# Computed density of states near the Fermi level and maximum shift of a host atom across point defects in crystals that contain molybdenum

Here we look at 16 point defects in crystals that contain molybdenum. Their density of states near the Fermi level and maximum shift of a host atom were calculated in the unnamed plane-wave code with r2SCAN, and the table below shows the results.

| crystal | crystal structure | defect | DOS within 0.4 eV of the Fermi level (states/eV per atom) | max. shift of a host atom (Å) |
|---|---|---|---|---|
| W3MoSi8 | C2/m | H interstitial, cell of 37 atoms | 0.1 | 0.15 |
| Al8Mo3 | C2/m | Mo vacancy (12-fold site), cell of 32 atoms | 0.2 | 0.14 |
| WMoSi2Ge2 | Amm2 | Si vacancy (next to 3 Ge, 3 Mo, 2 Si and 2 W), cell of 35 atoms | 0.3 | 0.19 |
| W2MoSi6 | C2/m | Si vacancy (next to 5 Si and 5 W), cell of 26 atoms | 0.3 | 0.11 |
| TaMo3Se8 | – | Se vacancy (site 4 of 4), sheet, cell of 35 atoms | 0.4 | 0.21 |
| TiNb2MoSi8 | C222 | Si vacancy (next to 1 Mo, 3 Nb, 9 Si and 1 Ti), cell of 23 atoms | 0.4 | 0.16 |
| TaWMo | I4mm | H interstitial, cell of 28 atoms | 0.4 | 0.05 |
| Al2Mo | P4/mmm | O interstitial, cell of 37 atoms | 0.4 | 0.18 |
| HfTiMo2Si4 | C2/m | Ti-on-Mo antisite, cell of 32 atoms | 0.4 | 0.08 |
| MoN | P6_3mc | N vacancy (site 2 of 2), cell of 31 atoms | 0.4 | 0.07 |
| MoSiC2 | P3m1 | Si vacancy (site 2 of 2), cell of 31 atoms | 0.4 | 0.31 |
| WMo | C2/m | Mo vacancy (next to 4 Mo and 4 W), cell of 23 atoms | 0.5 | 0.04 |
| ZrHf2MoPb2 | Immm | Zr vacancy, cell of 35 atoms | 0.6 | 0.27 |
| Mo | bcc | Mo vacancy, cell of 53 atoms | 0.6 | 0.03 |
| V2Mo8Si3Ge3 | C2 | Mo vacancy (13-fold site), cell of 31 atoms | 0.6 | 0.24 |
| RuMo | WC type | Ru vacancy, +1.2% biaxial strain in the (0001) plane, cell of 35 atoms | 0.9 | 0.06 |

If you compare the density of states near the Fermi level with the maximum shift of a host atom, you will not find a consistent pattern in this table. The maximum shift of a host atom is largest for the Si vacancy in MoSiC2, at 0.31 Å, and smallest for the Mo vacancy in Mo, at 0.03 Å.